## Mean nearest-neighbour distance, effective hole mass and density for a set of crystals of two elements

The table below lists the mean nearest-neighbour distance, effective hole mass and density of 7 crystals of two elements, calculated with SG4 in VASP.

```
crystal     structure  mean nearest-neighbour distance (Å)  hole mass (mₑ)  density (g/cm³)
ZnTe           P6_422                                2.657             0.1            6.424
ZnTe      zinc blende                                2.625             0.2            5.751
AlAs         wurtzite                                2.451             0.3            3.721
Mg2C     antifluorite                                2.346             0.3            2.531
AlN          wurtzite                                1.887             0.7            3.276
Be2C     antifluorite                                1.865             0.3            2.497
SiO2            I-42d                                1.617             2.8            2.140
```

In most cases, the crystal with the larger mean nearest-neighbour distance has the smaller effective hole mass. Against the tendency, the effective hole mass of AlN is larger than that of Be2C (0.7 mₑ against 0.3 mₑ), even though AlN has the larger mean nearest-neighbour distance (1.887 Å against 1.865 Å). The effective hole mass ranges from 0.1 mₑ for ZnTe (P6_422) to 2.8 mₑ for SiO2.